## Density, band gap, mean nearest-neighbour distance and lattice parameter c calculated for crystals of space group P4_12_12

The following table contains calculated values of density, band gap, mean nearest-neighbour distance and lattice parameter c for 6 crystals of space group P4_12_12. The calculations were carried out in the unnamed code with r2SCAN.

```
crystal,density (g/cm³),band gap (eV),mean nearest-neighbour distance (Å),c (Å)
GeO2,3.93,4.198,1.74,7.11
CO2,3.25,7.527,1.37,5.56
KAlO2,2.79,4.586,2.00,7.72
NaAlO2,2.74,4.420,1.89,7.05
LiAlO2,2.63,5.498,1.80,6.24
SiO2,2.32,6.344,1.61,6.92
```

The largest lattice parameter c in the table is found for KAlO2 (7.72 Å), and the smallest lattice parameter c for CO2 (5.56 Å). It can be seen that band gap and lattice parameter c mostly run in opposite directions: the crystals with a larger band gap usually have a smaller lattice parameter c. The trend does not hold everywhere. Compared with GeO2, KAlO2 has a larger band gap (4.586 eV against 4.198 eV), but its lattice parameter c is larger (7.72 Å against 7.11 Å). The series CO2 5.56 Å, SiO2 6.92 Å, GeO2 7.11 Å shows what happens when one element is moved down its group of the periodic table: the lattice parameter c increases at every step.